### How films that contain indium compare in work function, surface energy and density of states near the Fermi level

The table below lists the work function, surface energy and density of states near the Fermi level of 9 films that contain indium, all calculated with PBE in GPAW 26.7.0.

| crystal | crystal structure | film | work function (eV) | surface energy (J/m²) | DOS within 0.2 eV of the Fermi level (states/eV per atom) |
|---|---|---|---|---|---|
| Sc2In(11-20) | P6_3/mmc | 7.6 Å | 3.822 | 1.1 | 1.4 |
| Li2LuIn(110) | Heusler | 7.2 Å | 3.757 | 1.0 | 0.8 |
| Ba2InBi(110) | Amm2 | 5.4 Å | 2.845 | 0.4 | 0.7 |
| In2Ni3Bi2(001) | C2/m | 15.6 Å | 4.177 | 0.7 | 0.6 |
| KIn4(100) | I4/mmm | 9.9 Å | 3.490 | 0.4 | 0.6 |
| NaIn(110) | CsCl type | 13.4 Å | 2.943 | 0.3 | 0.5 |
| AlIn6(100) | C2/m | 5.8 Å | 3.927 | 0.3 | 0.5 |
| InAgSn(11-20) | P3m1 | 8.5 Å | 4.082 | 0.3 | 0.5 |
| AlIn(101) | P4/mmm | 7.7 Å | 3.910 | 0.4 | 0.4 |

Sc2In(11-20) has the highest density of states near the Fermi level in the table, at 1.4 states/eV per atom, and AlIn(101) the lowest, at 0.4 states/eV per atom. Crystals with a higher surface energy tend to have a higher density of states near the Fermi level as well, though not in every case. Not every crystal fits. AlIn(101) has a surface energy of 0.4 J/m² and NaIn(110) one of 0.3 J/m², so the surface energy of AlIn(101) is higher. Yet the density of states near the Fermi level of AlIn(101) is lower: 0.4 states/eV per atom against 0.5 states/eV per atom.